The table below lists the density of states near the Fermi level, work function and mean nearest-neighbour distance of 13 films that contain cobalt, calculated at the PBEsol level with GPAW 26.7.0.

| crystal | crystal structure | film | DOS within 0.2 eV of the Fermi level (states/eV per atom) | work function (eV) | mean nearest-neighbour distance (Å) |
|---|---|---|---|---|---|
| Al3Co(111) | Cu3Au type | 13.0 Å | 0.453 | 4.3 | 2.5655 |
| CoW2Mo2(100) | – | 13 Å, Co at the surface | 0.844 | 5.0 | 2.5143 |
| Hf3Co2Ge3(001) | Cmcm | 6.6 Å | 0.968 | 4.6 | 2.4960 |
| GaCoAgAu(110) | P4mm | 4.1 Å | 0.993 | 4.7 | 2.4849 |
| CoRh(11-20) | R-3m | 6.5 Å | 1.501 | 4.6 | 2.4676 |
| Al4Co3Ru(110) | P4/mmm | 8.1 Å | 0.888 | 4.9 | 2.4373 |
| SrCo2Ge2(101) | I4/mmm | 3.7 Å | 1.066 | 4.6 | 2.4178 |
| CoNiCuRu(100) | I-4m2 | 7.1 Å | 1.616 | 5.1 | 2.4129 |
| AlFeCo2(110) | Heusler | 8.0 Å | 0.711 | 4.9 | 2.3883 |
| FeCoPd(110) | I4mm | 3.9 Å | 1.161 | 4.8 | 2.3562 |
| CoNiSiGe(100) | P2_1 | 13.5 Å | 0.528 | 4.7 | 2.3210 |
| CoSi2(110) | fluorite | 15.0 Å | 0.448 | 5.0 | 2.2964 |
| Co2AsP(010) | Pmn2_1 | 5.2 Å | 1.001 | 4.9 | 2.2464 |

Within this table, the density of states near the Fermi level and the mean nearest-neighbour distance show no clear relation to each other. Averaged over the 3 crystals that contain aluminium, the density of states near the Fermi level is 0.684 states/eV per atom, compared with 1.013 states/eV per atom for the others.